The table below lists the shear modulus and lattice parameter b of 9 crystals of space group Cmmm that contain boron. All values were calculated with PET-OMat-S in UPET.

| crystal | shear modulus (GPa) | b (Å) |
|---|---|---|
| ThFeB4 | 164 | 9.472 |
| Mg3FeB8 | 137 | 10.525 |
| ZrTi2NbB8 | 227 | 10.703 |
| ZrTiNb2B8 | 216 | 10.775 |
| AlMo2B2 | 149 | 11.362 |
| AlInCo4B4 | 72 | 11.541 |
| AlRe2B2 | 124 | 11.623 |
| AlInFe4B4 | 80 | 11.781 |
| Mn2InB2 | 64 | 12.735 |

Among these crystals the shear modulus is highest for ZrTi2NbB8 and lowest for Mn2InB2, with values of 227 GPa and 64 GPa. The shear modulus and the lattice parameter b tend to run in opposite directions here. Where the shear modulus is higher, the lattice parameter b is mostly smaller. One exception is ZrTi2NbB8. Its shear modulus is higher than that of ThFeB4 (227 GPa against 164 GPa), yet its lattice parameter b is larger (10.703 Å against 9.472 Å). A mean shear modulus of 72 GPa is found for the 3 crystals that contain indium, against 170 GPa for all other crystals in the table.